The table lists the volume per atom and density of 7 crystals that contain caesium, calculated with MACE-MPA-0 in MACE.

```
crystal              volume per atom (Å³)  density (g/cm³)
Cs2CdSe2O6 (R-3m)                  19.849            4.808
CsTlIBr2 (P4/mmm)                  44.171            4.692
CsAgAuCl3 (Ama2)                   35.853            4.200
CsInI2 (P-3m1)                     51.634            4.032
CsBa2AsCl2 (P-6m2)                 39.340            3.893
CsAlSO (Pmm2)                      22.942            3.763
CsRbAgSbCl6 (F-43m)                31.937            3.435
```

The density is highest for Cs2CdSe2O6 and lowest for CsRbAgSbCl6. The data give no clear sign that the density depends on the volume per atom.

Density follows directly from two quantities, the mean atomic mass and the volume per atom. Their ratio, with mass in u and volume in Å³, is multiplied by 1.6605 to give g/cm³. A mean density of 3.843 g/cm³ is found for the 3 crystals that contain chlorine, while the other crystals average 4.324 g/cm³.